Listed here are 6 crystals with the wurtzite structure together with their volume per atom, band gap and density, which were computed with BEEF-vdW using VASP. The column of mean atomic masses is taken from the formulas and does not come from the calculations.

| crystal | mean atomic mass (u) | volume per atom (Å³) | band gap (eV) | density (g/cm³) |
|---|---|---|---|---|
| GaP | 50.35 | 21.00 | 1.403 | 3.981 |
| AlN | 20.49 | 10.65 | 4.237 | 3.196 |
| GaSb | 95.74 | 30.63 | 0.000 | 5.191 |
| ZnTe | 96.49 | 30.23 | 1.007 | 5.300 |
| InN | 64.41 | 16.32 | 0.000 | 6.554 |
| GaN | 41.87 | 11.88 | 1.725 | 5.852 |

Going down the group in the series AlN 4.237 eV, GaN 1.725 eV, InN 0.000 eV, the band gap falls at each step. In general, a larger band gap goes along with a lower mean atomic mass in this set. ZnTe and InN go against this: ZnTe has the larger band gap of the two (1.007 eV against 0.000 eV), yet its mean atomic mass is higher (96.49 u against 64.41 u).